### Table of maximum gap near the Fermi level, change in volume per atom and distance to the site's neighbours for point defects in crystals that contain tellurium

Listed here are the maximum gap near the Fermi level, change in volume per atom and distance to the site's neighbours of 8 point defects in crystals that contain tellurium. All values were obtained from PBEsol calculations run in GPAW.

| crystal | crystal structure | defect | max. gap near the Fermi level (eV) | change in volume (%) | mean distance to neighbours (Å) |
|---|---|---|---|---|---|
| Li8TeS3 | Pm-3m | Br-doped, cell of 48 atoms | 2.30 | -1.1 | 2.73 |
| MgZn2Te3 | P3m1 | La-doped, cell of 24 atoms | 1.09 | 3.3 | 3.05 |
| Ba2TeS | R-3m | 14.3% As, −0.75% biaxial strain in the (0001) plane | 1.03 | 0.5 | 3.29 |
| Na6MnTe4 | P6_3mc | 6.25% Sb | 0.95 | -0.6 | 2.59 |
| Ga2TeS2 | I4_1md | Pb-doped, cell of 30 atoms | 0.92 | 2.9 | 2.79 |
| Zn4HgTe5 | I-4 | Cd-doped, cell of 40 atoms | 0.89 | -0.1 | 2.79 |
| Ga7Te10 | R32 | I-doped, cell of 34 atoms | 0.84 | 0.2 | 2.88 |
| Zn3CdTeSe3 | Cm | 8.33% Sb | 0.45 | 1.4 | 2.83 |

- The smallest maximum gap near the Fermi level is obtained for Zn3CdTeSe3 with 8.33% Sb (0.45 eV) and the largest maximum gap near the Fermi level for Br-doped Li8TeS3 (2.30 eV).
- Within this table, maximum gap near the Fermi level cannot be predicted from change in volume per atom in any evident way.
- Of the crystals listed, 3 contain sulfur. Their mean maximum gap near the Fermi level is 1.42 eV, against 0.84 eV for the remainder.